### Minimum direct gap and lattice parameter a of crystals of space group P3m1 that contain nitrogen

This table lists the minimum direct gap and lattice parameter a of 7 crystals of space group P3m1 that contain nitrogen. The values were calculated with RPBE in GPAW. The mean atomic mass follows from the formula alone. No calculation was needed for it.

\begin{tabular}{lrrr}
\hline
crystal & mean atomic mass (u) & minimum direct gap (eV) & a (Å) \\
\hline
YInN2 & 57.94 & 0.81 & 3.749 \\
Y2GaN3 & 48.26 & 1.24 & 3.613 \\
ScInN2 & 46.95 & 1.36 & 3.582 \\
Sc2GaN3 & 33.61 & 2.24 & 3.414 \\
ScAlN2 & 24.99 & 3.26 & 3.364 \\
InAlN2 & 42.45 & 0.85 & 3.361 \\
GaAlN2 & 31.18 & 2.50 & 3.214 \\
\hline
\end{tabular}

In most cases, a larger lattice parameter a goes with a higher mean atomic mass. The trend does not hold for Sc2GaN3 and InAlN2. Sc2GaN3 has a lattice parameter a of 3.414 Å, while InAlN2 has 3.361 Å. However, Sc2GaN3 has a mean atomic mass of 33.61 u, which is lower than the 42.45 u of InAlN2.